In the following table, 13 crystals that contain oxygen are compared by their density and formation energy, each value calculated with SevenNet-l3i5+D3(BJ) in SevenNet.

```
crystal	density (g/cm³)	formation energy (eV/atom)
BaSrTi2O6 (Pmm2)	5.5	-3.2090
SrZrAl2O6 (R32)	5.3	-3.0851
Sr3Nb2O8 (R-3m)	4.6	-2.8766
Sr2ZrSnO6 (I4/m)	5.8	-2.8500
Ta2O5 (Pbam)	6.2	-2.7210
Li2MgNb2O7 (I4/mmm)	4.0	-2.3523
ScAsO4 (I4_1/amd)	4.3	-2.2913
In2PO5 (P-1)	5.5	-1.9141
MgZn2O3 (Cmc2_1)	4.7	-1.8705
MgSnO2 (Pmm2)	4.4	-1.8069
ZnCdGe2O6 (R3)	6.8	-1.4726
ZnSnO2 (Pmm2)	5.4	-1.1795
LiNO3 (R3m)	2.0	-0.9289
```

At one end of the range lies ZnCdGe2O6, with a density of 6.8 g/cm³. At the other lies LiNO3, with 2.0 g/cm³. Within this set, the density and the formation energy do not follow each other in any clear way. Close in density (5.3 g/cm³ and 5.4 g/cm³), the crystals SrZrAl2O6 and ZnSnO2 are far apart in formation energy, at -3.0851 eV/atom and -1.1795 eV/atom.